# Calculated minimum direct gap, electronic permittivity and static permittivity of crystals that contain arsenic

The table covers 7 crystals that contain arsenic. Each row gives minimum direct gap, electronic permittivity and static permittivity as calculated with PBEsol, using the unnamed plane-wave code.

| crystal | minimum direct gap (eV) | electronic relative permittivity | static relative permittivity |
|---|---|---|---|
| Mg2AsN3 (Cmc2_1) | 2.790 | 4.81 | 9.23 |
| Al3AsP2 (P3m1) | 2.363 | 8.68 | 10.84 |
| NbAsO4 (P-1) | 2.301 | 5.50 | 22.28 |
| RbLuAsI (R3m) | 1.991 | 6.34 | 11.72 |
| Al2GaAsP2 (Imm2) | 1.524 | 9.57 | 11.71 |
| Al3As2P (Imm2) | 1.470 | 9.10 | 11.20 |
| Al7GaAs8 (P-4m2) | 1.332 | 9.97 | 12.00 |

Crystals with a higher electronic permittivity mostly have a smaller minimum direct gap, though not without exception. Compare Al3AsP2 with NbAsO4. The electronic permittivity is 8.68 for Al3AsP2 and 5.50 for NbAsO4. The minimum direct gap is 2.363 eV and 2.301 eV. So Al3AsP2 has the higher electronic permittivity and yet the larger minimum direct gap. Of the crystals in the table, 4 contain aluminium. Their mean minimum direct gap is 1.672 eV, against 2.361 eV for the others. The minimum direct gap is largest for Mg2AsN3, at 2.790 eV, and smallest for Al7GaAs8, at 1.332 eV.